Using VASP 6.6.1 with PBE+D3(BJ), interlayer binding energy and layer spacing were computed for 10 sheets that contain sulfur, and these values make up the table below.

```json
[
  {"crystal": "BiSbTe2S", "form": "parallel, Te over Sb", "binding energy of the two layers (J/m²)": 0.3833, "layer spacing (Å)": 10.021},
  {"crystal": "Ga2SeS", "form": "turned 180°, S over Se", "binding energy of the two layers (J/m²)": 0.1964, "layer spacing (Å)": 8.443},
  {"crystal": "SnS2", "form": "parallel, S over S", "binding energy of the two layers (J/m²)": 0.1883, "layer spacing (Å)": 6.599},
  {"crystal": "NbSeS", "form": "parallel, Se over S", "binding energy of the two layers (J/m²)": 0.3880, "layer spacing (Å)": 6.565},
  {"crystal": "HfTeS", "form": "parallel, S over Hf", "binding energy of the two layers (J/m²)": 0.4292, "layer spacing (Å)": 6.471},
  {"crystal": "ZrSeS", "form": "turned 180°, S over Se", "binding energy of the two layers (J/m²)": 0.2758, "layer spacing (Å)": 6.466},
  {"crystal": "MoTeS", "form": "parallel, S over Mo", "binding energy of the two layers (J/m²)": 0.5893, "layer spacing (Å)": 6.372},
  {"crystal": "NbS2", "form": "parallel, S over a hollow", "binding energy of the two layers (J/m²)": 0.5238, "layer spacing (Å)": 5.936},
  {"crystal": "TiS2", "form": "parallel, S over Ti", "binding energy of the two layers (J/m²)": 0.4218, "layer spacing (Å)": 5.816},
  {"crystal": "PtSeS", "form": "parallel, S over S", "binding energy of the two layers (J/m²)": 0.5549, "layer spacing (Å)": 4.869}
]
```

At the top of the range stands BiSbTe2S, with a layer spacing of 10.021 Å. At the bottom stands PtSeS, with 4.869 Å. Interlayer binding energy and layer spacing tend to move in opposite directions here, a higher interlayer binding energy mostly coming with a smaller layer spacing.

Against the tendency, BiSbTe2S combines a higher interlayer binding energy than SnS2 (0.3833 J/m² against 0.1883 J/m²) with a layer spacing that is larger (10.021 Å against 6.599 Å). We find a further exception in NbSeS and ZrSeS. Although NbSeS has the higher interlayer binding energy of the two, 0.3880 J/m² compared with 0.2758 J/m², its layer spacing (6.565 Å) is larger than that of ZrSeS (6.466 Å). Both BiSbTe2S and NbSeS have close values of interlayer binding energy (0.3833 J/m² and 0.3880 J/m²), yet BiSbTe2S has a layer spacing of 10.021 Å and NbSeS one of 6.565 Å.